In the following table I have gathered the elastic constant C13, elastic constant C11 and elastic constant C44 of 11 crystals of space group P4/mmm, which were obtained from PBEsol calculations carried out in VASP.

```
crystal,C13 (GPa),C11 (GPa),C44 (GPa)
NbRu,208,347.8,54.42
TiAl2Ag,104,199.7,78.90
Ca2TiSnO6,93,299.2,80.63
Ti2Al5Mo,85,177.1,96.51
HfZn2Ga,75,205.5,82.27
TiTaGe2,43,215.6,22.86
Rb2Sn2O5,37,152.7,34.74
SrAuO2,32,301.1,25.79
BaSrH4,21,61.0,22.11
Mg2AsH,20,117.8,26.45
Li4PbSe2I2,17,42.7,8.37
```

There is a tendency in the table for a higher elastic constant C13 to go together with a higher elastic constant C11, even if not every crystal fits it. Not all crystals fit this pattern, as the case of TiAl2Ag and SrAuO2 shows: the elastic constant C13 of TiAl2Ag is higher (104 GPa against 32 GPa), while its elastic constant C11 is lower (199.7 GPa against 301.1 GPa). The elastic constant C11 ranges from 42.7 GPa for Li4PbSe2I2, which has the lowest elastic constant C11, up to 347.8 GPa for NbRu, which has the highest elastic constant C11.